# Computed densities of states near the Fermi level of crystals of space group P6_3mc

The following table gives the densities of states near the Fermi level of 9 crystals of space group P6_3mc. The values are results of r2SCAN calculations carried out in GPAW. Before these calculations, all structures were relaxed with PBE+D3(BJ). The column of mean atomic mass derives from the formula alone, not from the calculations.

| crystal | DOS within 0.2 eV of the Fermi level (states/eV per atom) | mean atomic mass (u) |
|---|---|---|
| PtTeS | 0.5 | 118.25 |
| ReTeS | 0.7 | 115.29 |
| NbTeSe | 1.0 | 99.83 |
| TaSeS | 0.8 | 97.33 |
| SnSeS | 0.3 | 76.58 |
| NbSeS | 0.9 | 67.98 |
| NbSeO | 1.2 | 62.63 |
| VSeS | 0.2 | 53.99 |
| NbS2 | 0.5 | 52.34 |

The density of states near the Fermi level and the mean atomic mass show no evident connection here. For the 4 crystals that contain niobium, the mean density of states near the Fermi level comes to 0.9 states/eV per atom. The remaining crystals average 0.5 states/eV per atom.